**Calculated density of states near the Fermi level, work function and surface energy for films with (110) faces**

For 10 films with (110) faces, we calculated the density of states near the Fermi level, work function and surface energy with PBE, using GPAW. The results are given below.

<table>
<tr><th>crystal</th><th>crystal structure</th><th>film</th><th>DOS within 0.2 eV of the Fermi level (states/eV per atom)</th><th>work function (eV)</th><th>surface energy (J/m²)</th></tr>
<tr><td>Zr2CN(110)</td><td>P4/mmm</td><td>9.3 Å</td><td>0.21</td><td>2.8</td><td>1.4</td></tr>
<tr><td>Au(110)</td><td>fcc</td><td>13.3 Å</td><td>0.28</td><td>5.0</td><td>0.9</td></tr>
<tr><td>ZnCu(110)</td><td>CsCl type</td><td>18.8 Å</td><td>0.28</td><td>4.6</td><td>1.1</td></tr>
<tr><td>ZrN(110)</td><td>rock salt</td><td>9.7 Å</td><td>0.37</td><td>2.8</td><td>2.5</td></tr>
<tr><td>TiAlNiRu(110)</td><td>P4mm</td><td>8.7 Å</td><td>0.49</td><td>4.5</td><td>1.8</td></tr>
<tr><td>TiSiGe(110)</td><td>F222</td><td>4.3 Å</td><td>0.54</td><td>3.8</td><td>1.6</td></tr>
<tr><td>TaNi2(110)</td><td>I4/mmm</td><td>4.5 Å</td><td>0.69</td><td>4.5</td><td>2.0</td></tr>
<tr><td>ScVGe4(110)</td><td>F222</td><td>8.8 Å</td><td>0.72</td><td>4.1</td><td>1.1</td></tr>
<tr><td>MgTiCu2(110)</td><td>P4/mmm</td><td>8.8 Å</td><td>0.84</td><td>4.0</td><td>1.3</td></tr>
<tr><td>SrMg(110)</td><td>CsCl type</td><td>8.9 Å</td><td>1.18</td><td>2.8</td><td>0.5</td></tr>
</table>

Values of the surface energy lie between 0.5 J/m², for SrMg(110), and 2.5 J/m², for ZrN(110). Across these crystals, the surface energy does not follow the work function in any clear way.